Results: band gap and effective electron mass of crystals that contain strontium

The table below lists the band gap and effective electron mass of 11 crystals that contain strontium, as calculated with LAK in VASP. All structures were relaxed beforehand with PBE, and these geometries were kept for the present calculations. Mean atomic masses were derived from the formulas and are not outputs of the calculations.

```
crystal                 band gap (eV)  electron mass (mₑ)  mean atomic mass (u)
Sr2LaRuO6 (R-3)                 1.404               0.977                    51
Sr4ZrHfTi2O12 (I4/mmm)          2.938               0.756                    45
Sr3Ti2SnO9 (P4/mmm)             2.386               0.718                    41
Sr3Ti2O7 (I4/mmm)               2.448               0.692                    39
BaSrTiSnO6 (Pmm2)               3.259               0.616                    49
SrZr3Pb2O9 (P4/mmm)             3.211               0.615                    61
Sr3Zr2O7 (I4/mmm)               3.872               0.564                    46
BaSrI2F2 (Imma)                 4.946               0.474                    86
Rb2Sr2I3Cl3 (Pmmm)              3.992               0.411                    83
Sr2HfPbO6 (C2/m)                2.598               0.411                    66
Sr2HfSnO6 (C2/m)                4.895               0.404                    57
```

In general, the effective electron mass is smaller where the band gap is larger. This does not hold for BaSrTiSnO6 compared with Sr2HfPbO6. With a larger band gap, 3.259 eV versus 2.598 eV, BaSrTiSnO6 nonetheless has a larger effective electron mass, 0.616 mₑ versus 0.411 mₑ. The smallest effective electron mass was calculated for Sr2HfSnO6, 0.404 mₑ, whereas Sr2LaRuO6 reaches the largest effective electron mass in the set, 0.977 mₑ.